## Crystals that contain bismuth: calculated refractive index at 589 nm, onset of strong absorption and refractive index at 193 nm

Here we give the refractive index at 589 nm, onset of strong absorption and refractive index at 193 nm for 9 crystals that contain bismuth. These are calculated values, obtained with r2SCAN (shifted to the HSE06 gap) in VASP.

| crystal | refractive index at 589 nm | onset of absorption above 10 per μm (eV) | refractive index at 193 nm |
|---|---|---|---|
| BaSrBi2O6 (Cm) | 2.643 | 1.797 | 2.22 |
| SrBi2O6 (P-31m) | 2.086 | 3.489 | 2.01 |
| Li2TaBiO6 (R3) | 2.310 | 3.572 | 2.69 |
| Bi2TeO6 (Cmce) | 2.297 | 4.067 | 2.68 |
| Ba2TaBiO6 (R-3) | 2.260 | 4.236 | 2.65 |
| Ti3Bi4O12 (I4/mmm) | 2.576 | 4.417 | 2.55 |
| Ta2PbBi2O9 (I4/mmm) | 2.421 | 4.738 | 2.94 |
| BaTa2Bi2O9 (I4/mmm) | 2.316 | 4.897 | 2.88 |
| CaTa2Bi2O9 (I4/mmm) | 2.287 | 4.977 | 2.89 |

In this set, a higher onset of strong absorption generally comes with a higher refractive index at 193 nm, although the relation is not strict. Ti3Bi4O12 goes against the trend when set beside Li2TaBiO6. Its onset of strong absorption is higher, 4.417 eV against 3.572 eV, while its refractive index at 193 nm is lower, 2.55 against 2.69.